Calculated density and volume per atom for crystals of space group I4/mmm

The density and volume per atom of 11 crystals of space group I4/mmm follow. They were calculated with the unnamed plane-wave code, using LDA. Mean atomic mass comes from the chemical formula alone, not from the calculations.

| crystal | density (g/cm³) | volume per atom (Å³) | mean atomic mass (u) |
|---|---|---|---|
| Zn3Rh | 9.65 | 12.86 | 74.8 |
| WSi2 | 10.11 | 13.14 | 80.0 |
| CdC2 | 5.01 | 15.08 | 45.5 |
| Ti2Ag | 7.04 | 16.00 | 67.9 |
| Al | 2.76 | 16.22 | 27.0 |
| Si | 2.24 | 20.80 | 28.1 |
| BaAg2As2 | 7.66 | 21.80 | 100.6 |
| Mg3Te | 3.66 | 22.73 | 50.1 |
| Sn | 7.61 | 25.91 | 118.7 |
| Ca | 1.77 | 37.56 | 40.1 |
| Rb | 1.81 | 78.21 | 85.5 |

The density ranges from 1.77 g/cm³ for Ca to 10.11 g/cm³ for WSi2. There is a negative tendency. Where the volume per atom is larger, the density is mostly lower. Not every pair fits. For Sn the volume per atom is 25.91 Å³ and the density is 7.61 g/cm³. For Al they are 16.22 Å³ and 2.76 g/cm³. The density of Sn is higher, although its volume per atom is larger. For Sn the volume per atom is larger than for Al. The density of Sn is nonetheless higher. This follows from the mean atomic masses, 118.7 u for Sn and 27.0 u for Al. A close volume per atom does not imply a close density. For Ti2Ag the values are 16.00 Å³ and 7.04 g/cm³. For Al they are 16.22 Å³ and 2.76 g/cm³.